Comparing volume per atom and density across crystals of space group P4/mbm that contain germanium

We calculated the volume per atom and density of 10 crystals of space group P4/mbm that contain germanium with PBE. The calculations were run in VASP 6.6.1. The results are in the table. The column with the mean atomic mass needs no calculation. The formula is enough to find it.

```json
[
  {"crystal": "Ge2Sn3", "volume per atom (Å³)": 24.76, "mean atomic mass (u)": 100.28, "density (g/cm³)": 6.73},
  {"crystal": "Li3Ge2", "volume per atom (Å³)": 16.80, "mean atomic mass (u)": 33.22, "density (g/cm³)": 3.28},
  {"crystal": "CsGeI3", "volume per atom (Å³)": 43.31, "mean atomic mass (u)": 117.25, "density (g/cm³)": 4.50},
  {"crystal": "Gd2AgGe2", "volume per atom (Å³)": 22.52, "mean atomic mass (u)": 113.53, "density (g/cm³)": 8.37},
  {"crystal": "Lu2AgGe2", "volume per atom (Å³)": 20.75, "mean atomic mass (u)": 120.61, "density (g/cm³)": 9.65},
  {"crystal": "Al3Ge2", "volume per atom (Å³)": 18.16, "mean atomic mass (u)": 45.24, "density (g/cm³)": 4.14},
  {"crystal": "Gd2MgGe2", "volume per atom (Å³)": 23.15, "mean atomic mass (u)": 96.81, "density (g/cm³)": 6.94},
  {"crystal": "Zn3Ge2", "volume per atom (Å³)": 18.38, "mean atomic mass (u)": 68.28, "density (g/cm³)": 6.17},
  {"crystal": "Ga3Ge2", "volume per atom (Å³)": 19.74, "mean atomic mass (u)": 70.89, "density (g/cm³)": 5.96},
  {"crystal": "Y2AgGe2", "volume per atom (Å³)": 21.91, "mean atomic mass (u)": 86.19, "density (g/cm³)": 6.53}
]
```

There is a trend in the table. Crystals with a higher mean atomic mass tend to have a larger volume per atom. The trend does not hold for Lu2AgGe2 and Ge2Sn3. Lu2AgGe2 has a mean atomic mass of 120.61 u and Ge2Sn3 one of 100.28 u. Still, the volume per atom of Lu2AgGe2 is smaller: 20.75 Å³ against 24.76 Å³. The largest volume per atom belongs to CsGeI3, with 43.31 Å³. The smallest volume per atom belongs to Li3Ge2, with 16.80 Å³.

The volumes here come from PBE, which usually gives slightly larger volumes than measured. The densities are then slightly too low.